We have now calculated the quasiparticle mass enhancement and Sommerfeld coefficient for 9 crystals of space group P6_3/mmc, using PBEsol+DMFT in w2dynamics, and the results are collected in the table. All geometries come from an earlier relaxation with r2SCAN. DMFT describes the paramagnet at 600 K. The mean atomic mass is not a calculated result. It follows directly from the formula.

\begin{tabular}{lrrr}
\hline
crystal & mass enhancement & Sommerfeld coefficient γ (mJ/(K²·mol of atoms)) & mean atomic mass (u) \\
\hline
Ta2Al3Ni & 1.066 & 0.7 & 83.59 \\
Nb2Al3Ir & 1.079 & 1.4 & 76.50 \\
TiAl3 & 1.146 & 1.9 & 32.20 \\
Ti2AlN & 1.165 & 1.3 & 34.18 \\
Ti3AlN2 & 1.180 & 1.7 & 33.10 \\
Ti2InN & 1.212 & 1.7 & 56.14 \\
V2SnC & 1.261 & 2.2 & 58.15 \\
V2AlN & 1.324 & 1.8 & 35.72 \\
InNi3 & 1.868 & 6.3 & 72.72 \\
\hline
\end{tabular}

The quasiparticle mass enhancement ranges from 1.066 for Ta2Al3Ni up to 1.868 for InNi3. On the whole, the quasiparticle mass enhancement follows the Sommerfeld coefficient upward, although some crystals may not fit the trend. TiAl3 and Ti2InN go against this. The Sommerfeld coefficient of TiAl3 is larger (1.9 mJ/(K²·mol of atoms) versus 1.7 mJ/(K²·mol of atoms)), but its quasiparticle mass enhancement, 1.146, is smaller than the 1.212 of Ti2InN. Averaged over the 6 crystals that contain aluminium, the quasiparticle mass enhancement is 1.160. The other crystals average 1.447.